This table holds change in volume per atom and distance to the site's neighbours of 14 point defects in crystals that contain germanium, each computed with PBEsol using VASP.

| crystal | crystal structure | defect | change in volume (%) | mean distance to neighbours (Å) |
|---|---|---|---|---|
| Pt2GeCO2 | Pc | F-doped, cell of 24 atoms | 6.686 | 1.889 |
| Si3GeO8 | R-3 | Sb-doped, cell of 24 atoms | 7.723 | 2.100 |
| SiGe3O8 | R-3 | Sb-doped, cell of 24 atoms | 5.419 | 2.112 |
| SiGe5N8 | I-4 | 12.5% S | 9.505 | 2.225 |
| ZnGeN2 | P3m1 | 11.1% Bi | 4.409 | 2.269 |
| GeCS4 | I-4 | Al-doped, cell of 30 atoms | −0.884 | 2.279 |
| ZnGeP2 | I-42d | Se-doped, cell of 32 atoms | 1.411 | 2.505 |
| Si7Ge | Amm2 | In-doped, cell of 32 atoms | 1.371 | 2.538 |
| Si3Ge | R3m | Sb-doped, cell of 28 atoms | 1.361 | 2.573 |
| Si2GeSn | P-4m2 | Bi-doped, cell of 32 atoms | 2.701 | 2.712 |
| Ti2CoAuGe2 | Pmn2_1 | Zn-doped, cell of 24 atoms | −1.103 | 2.734 |
| Co3GeSnS2 | R-3m | Li-doped, cell of 28 atoms | 1.102 | 2.741 |
| Ge4Te3S | Pm | 16.7% As | −4.229 | 2.827 |
| GeSb2Te4 | R-3m | 25% I, +1.5% biaxial strain in the (0001) plane | 3.700 | 3.344 |

Of all entries, GeSb2Te4 with 25% I has the largest distance to the site's neighbours at 3.344 Å, while F-doped Pt2GeCO2 has the smallest at 1.889 Å. As a rule, though not without exceptions, a crystal with a larger change in volume per atom has a smaller distance to the site's neighbours. The comparison between GeSb2Te4 with 25% I and Al-doped GeCS4 breaks the pattern. The change in volume per atom is 3.700 % for GeSb2Te4 with 25% I and −0.884 % for Al-doped GeCS4, but the distance to the site's neighbours of GeSb2Te4 with 25% I, 3.344 Å, is larger than the 2.279 Å found for Al-doped GeCS4.